**Single layers that contain sulfur: band gap and effective electron mass from calculations**

What you see in the table are the band gap and effective electron mass of 6 single layers that contain sulfur, calculated with LDA using SIESTA. The geometry of each crystal comes from an earlier relaxation with PBE+D3(BJ).

```
crystal     band gap (eV)  electron mass (mₑ)
W3MoS8               1.87                 0.4
BiSbS3               1.02                 0.3
VReTeS3              0.83                 0.5
HfS2                 1.05                 0.4
Ga5InSe4S2           1.97                 0.2
GaInS2               1.95                 0.2
```

If you scan the band gap column, the top value belongs to Ga5InSe4S2 with 1.97 eV and the bottom value to VReTeS3 with 0.83 eV. The band gap and the effective electron mass mostly pull in opposite directions here. Where the band gap is larger, the effective electron mass is usually smaller. One pair that breaks the pattern is W3MoS8 and BiSbS3. The band gap of W3MoS8 is 1.87 eV and that of BiSbS3 is 1.02 eV, yet the effective electron mass of W3MoS8, 0.4 mₑ, is larger than the 0.3 mₑ of BiSbS3.